The following values are calculated, not measured: mean nearest-neighbour distance and density for 11 crystals of space group Amm2, obtained with PBEsol in VASP. The mean atomic mass is not a result of the calculations. It follows directly from the formula.

```
crystal     mean atomic mass (u)  mean nearest-neighbour distance (Å)  density (g/cm³)
Ta3VO10                     53.8                                 1.82            5.467
Na2TaNbO6                   41.6                                 1.96            4.157
GaB3P4                      28.3                                 2.01            3.460
RbKTa2O6                    58.2                                 2.16            7.505
NbAlCo                      59.6                                 2.48            7.240
Al2CuRu                     54.6                                 2.54            6.937
Sn6SeS5                     79.3                                 2.61            5.606
ScNbGe2                     70.8                                 2.68            6.751
CdHgTeSe                   129.9                                 2.75            8.147
Y4Mg2Ge3Sb                  74.4                                 2.78            5.474
AgAu2Sn                    155.1                                 2.89           14.008
```

The mean nearest-neighbour distance ranges from 1.82 Å for Ta3VO10 to 2.89 Å for AgAu2Sn. Crystals with a larger mean nearest-neighbour distance tend to have a higher mean atomic mass as well, although the trend is not strict. An exception is GaB3P4: its mean nearest-neighbour distance (2.01 Å) is larger than that of Ta3VO10 (1.82 Å), yet its mean atomic mass (28.3 u) is lower than that of Ta3VO10 (53.8 u). Although the mean nearest-neighbour distance is almost identical for CdHgTeSe (2.75 Å) and Y4Mg2Ge3Sb (2.78 Å), the mean atomic mass differs markedly: 129.9 u against 74.4 u.